### Nitrogen vacancies in crystals that contain nitrogen, calculated maximum shift of a host atom, maximum gap near the Fermi level, outward shift of the neighbours and defect formation energy

This table holds calculated maximum shift of a host atom, maximum gap near the Fermi level, outward shift of the neighbours and defect formation energy for 11 nitrogen vacancies in crystals that contain nitrogen. The method was LDA, and the program was VASP 6.6.1.

<table>
<tr><th>crystal</th><th>crystal structure</th><th>defect</th><th>max. shift of a host atom (Å)</th><th>max. gap near the Fermi level (eV)</th><th>mean outward shift of neighbours (Å)</th><th>defect formation energy (eV)</th></tr>
<tr><td>InN</td><td>wurtzite</td><td>N vacancy, cell of 35 atoms</td><td>0.076</td><td>0.9</td><td>-0.062</td><td>1.96</td></tr>
<tr><td>YAl2In2N5</td><td>R3m</td><td>N vacancy (next to 6 In), cell of 39 atoms</td><td>0.026</td><td>0.4</td><td>-0.004</td><td>1.98</td></tr>
<tr><td>GaInN2</td><td>P3m1</td><td>N vacancy (site 5 of 6), cell of 35 atoms</td><td>0.168</td><td>0.8</td><td>-0.079</td><td>2.01</td></tr>
<tr><td>Ge3N4</td><td>P6_3/m</td><td>N vacancy (site 2 of 2), cell of 27 atoms</td><td>0.110</td><td>1.5</td><td>-0.109</td><td>2.70</td></tr>
<tr><td>MgGeN2</td><td>Pna2_1</td><td>N vacancy (site 1 of 2), cell of 31 atoms</td><td>0.113</td><td>1.5</td><td>-0.021</td><td>3.77</td></tr>
<tr><td>Be2SiSnN4</td><td>I-4</td><td>N vacancy, cell of 31 atoms</td><td>0.402</td><td>2.4</td><td>0.070</td><td>3.83</td></tr>
<tr><td>Al2Ga3InN6</td><td>Cm</td><td>N vacancy (site 5 of 6), cell of 35 atoms</td><td>0.376</td><td>1.9</td><td>-0.062</td><td>3.92</td></tr>
<tr><td>TiSiN2O</td><td>P2_1</td><td>N vacancy (next to 1 Si and 2 Ti), cell of 29 atoms</td><td>0.244</td><td>1.7</td><td>-0.128</td><td>4.44</td></tr>
<tr><td>Si5GeN8</td><td>Pm</td><td>N vacancy (site 8 of 8), cell of 27 atoms</td><td>0.191</td><td>1.5</td><td>-0.090</td><td>5.90</td></tr>
<tr><td>ScAl5N6</td><td>R3</td><td>N vacancy (site 1 of 4), cell of 23 atoms</td><td>0.090</td><td>2.7</td><td>-0.029</td><td>6.26</td></tr>
<tr><td>Al7GaN8</td><td>Cm</td><td>N vacancy (site 8 of 8), cell of 31 atoms</td><td>0.082</td><td>2.5</td><td>-0.040</td><td>6.27</td></tr>
</table>

In most cases, where the maximum gap near the Fermi level is larger, the defect formation energy is higher. The N vacancy in Be2SiSnN4 goes against this. Its maximum gap near the Fermi level is larger than that of the N vacancy in Si5GeN8 (2.4 eV against 1.5 eV). Yet its defect formation energy is lower (3.83 eV against 5.90 eV). Split the table by whether the crystals contain indium. The 4 that do have a mean maximum gap near the Fermi level of 1.0 eV. The others have 2.0 eV. Top of the range in maximum gap near the Fermi level: the N vacancy in ScAl5N6, 2.7 eV. Bottom: the N vacancy in YAl2In2N5, 0.4 eV.